The density, formation energy and volume per atom below are computed values. We got them with PBE+D3 in GPAW, for 18 crystals that contain aluminium. One column doesn't come from the calculations: the mean atomic mass. You get that from the formula.

| crystal | structure | density (g/cm³) | formation energy (eV/atom) | mean atomic mass (u) | volume per atom (Å³) |
|---|---|---|---|---|---|
| AlInBiAs | P3m1 | 5.84 | -0.0522 | 106 | 30.27 |
| Al2BiAs | P3m1 | 5.09 | -0.1302 | 84 | 27.56 |
| AlIn2As3 | P3m1 | 4.98 | -0.3051 | 80 | 26.77 |
| AlInSe3 | R32 | 5.42 | -0.6456 | 76 | 23.22 |
| AlGa2In2As3P2 | Cm | 4.68 | -0.3502 | 68 | 24.20 |
| Al2SbAs | P3m1 | 3.96 | -0.2778 | 63 | 26.26 |
| Li2AlPb | P4/mmm | 5.63 | -0.1911 | 62 | 18.31 |
| Al3SbAs2 | P3m1 | 3.87 | -0.3399 | 59 | 25.21 |
| AlGaIn2S6 | R3 | 4.30 | -0.7592 | 52 | 20.02 |
| Al2SbP | P-4m2 | 3.47 | -0.3329 | 52 | 24.71 |
| Al4SbAs2P | Pm | 3.56 | -0.4108 | 51 | 23.92 |
| AlInS3 | R32 | 4.01 | -0.8822 | 48 | 19.73 |
| AlInO3 | R32 | 5.86 | -2.2422 | 38 | 10.76 |
| AlGaPN | P3m1 | 3.71 | -0.3793 | 35 | 15.86 |
| Al3AsPN | P3m1 | 3.14 | -0.5042 | 33 | 17.71 |
| AlBPN | R3m | 2.98 | -0.7884 | 21 | 11.52 |
| Li3Al2GaO6 | C2/m | 4.18 | -2.3556 | 20 | 7.96 |
| MgAlHC | P4/mmm | 2.72 | 0.0607 | 16 | 9.82 |

The volume per atom runs from 7.96 Å³ for Li3Al2GaO6 up to 30.27 Å³ for AlInBiAs. Put the mean atomic mass next to the volume per atom. Mostly, when one goes up, so does the other. The trend isn't perfect. Compare AlInSe3 with Al3SbAs2. Mean atomic mass: 76 u and 59 u. Volume per atom: 23.22 Å³ and 25.21 Å³. So AlInSe3 has the higher mean atomic mass, but its volume per atom is smaller. Now group them. Crystals that contain arsenic: 8 of them, mean volume per atom 25.24 Å³. All the others: mean volume per atom 16.19 Å³. Here's a series where just one element moves down its group: AlInO3 10.76 Å³, AlInS3 19.73 Å³, AlInSe3 23.22 Å³. Each step raises the volume per atom.